Using VASP at the AM05+SOC level, the densities of states near the Fermi level were computed for 6 crystals that contain carbon, and the table below reports them. Structural relaxation was carried out earlier with PBE, and the relaxed structures served as input for these calculations. The mean atomic mass listed here is derived from the formula, not computed by the workflow.

```
crystal          DOS within 0.2 eV of the Fermi level (states/eV per atom)  mean atomic mass (u)
Sn5C (P3m1)                                                            0.3                   101
Hf5C2N3 (R-3m)                                                         0.2                    96
WSiC2 (P6_3mc)                                                         0.5                    59
Zr5C2N3 (R-3m)                                                         0.3                    52
MoSiC2 (P6_3mc)                                                        0.4                    37
Si5C (P3m1)                                                            0.1                    25
```

In this table, mean atomic mass and density of states near the Fermi level show no clear relation to each other.